The calculations used PET-OMAD-S as implemented in UPET 0.3.1. They were carried out for 15 crystals of space group Cm. The table gives the resulting Young's moduli. Mean atomic masses come from the formulas alone. No calculation was needed for them.

| crystal | Young's modulus (GPa) | mean atomic mass (u) |
|---|---|---|
| Al2Ga3As3P2 | 99 | 54.98 |
| ZrNbV4 | 42 | 64.65 |
| Mg4TeS3 | 41 | 40.12 |
| Al2Ga2InAs4P | 87 | 63.89 |
| B6AsP5 | 300 | 24.55 |
| SiGe3Sn2 | 73 | 80.57 |
| AlGaIn2AsP3 | 86 | 61.77 |
| ScGaN2 | 153 | 35.67 |
| Al2Ga2SbAsP2 | 91 | 56.51 |
| Pb4IBr7 | 15 | 126.25 |
| Zn4TeSe3 | 68 | 78.25 |
| In5As2P3 | 74 | 81.69 |
| AlGaIn2P4 | 91 | 56.28 |
| Mg4Te3S | 32 | 64.01 |
| Cd2TeSe | 37 | 107.85 |

B6AsP5 has the highest Young's modulus of the table, 300 GPa. Pb4IBr7 has the lowest, 15 GPa. The table shows a tendency. A higher Young's modulus usually comes with a lower mean atomic mass.

Compare Al2Ga2InAs4P with Mg4TeS3. Al2Ga2InAs4P has the higher Young's modulus of the two, 87 GPa against 41 GPa. Its mean atomic mass is still higher, 63.89 u against 40.12 u. This pair is an exception. Split the table into the 6 crystals that contain arsenic and the others. The mean Young's modulus is 123 GPa in the first group. It is 61 GPa in the second. Not every crystal listed has necessarily been made. Some exist only on paper. Calculations of this kind cannot decide the question.